This section collects elastic constant C33, shear modulus, density of states near the Fermi level and maximum zone-centre phonon frequency without LO shift for 9 crystals of space group P4/mmm that contain tungsten. All values are my own PBEsol results from VASP.

| crystal | C33 (GPa) | shear modulus (GPa) | DOS within 0.2 eV of the Fermi level (states/eV per atom) | max. phonon at Γ, no LO shift (cm⁻¹) |
|---|---|---|---|---|
| Al5CuWMo | 317.7 | 109 | 0.12 | 393.60 |
| NbWSi4 | 478.7 | 170 | 0.24 | 407.55 |
| VWSi4 | 492.9 | 176 | 0.31 | 434.52 |
| CuPt2W | 335.7 | 121 | 0.44 | 221.27 |
| Ta2WMo3 | 456.8 | 114 | 0.47 | 254.66 |
| Ti2PtW | 313.1 | 88 | 0.62 | 283.74 |
| AgIr2W | 337.5 | 110 | 0.79 | 191.08 |
| PtWMo2 | 392.5 | 130 | 0.81 | 234.15 |
| Pt2WMo | 503.6 | 161 | 0.85 | 223.24 |

I see a general tendency for shear modulus and elastic constant C33 to increase together. NbWSi4 goes against this. Its shear modulus is higher than that of Pt2WMo (170 GPa against 161 GPa), yet its elastic constant C33 is lower (478.7 GPa against 503.6 GPa). At the top end of shear modulus is VWSi4 with 176 GPa. At the bottom end is Ti2PtW with 88 GPa.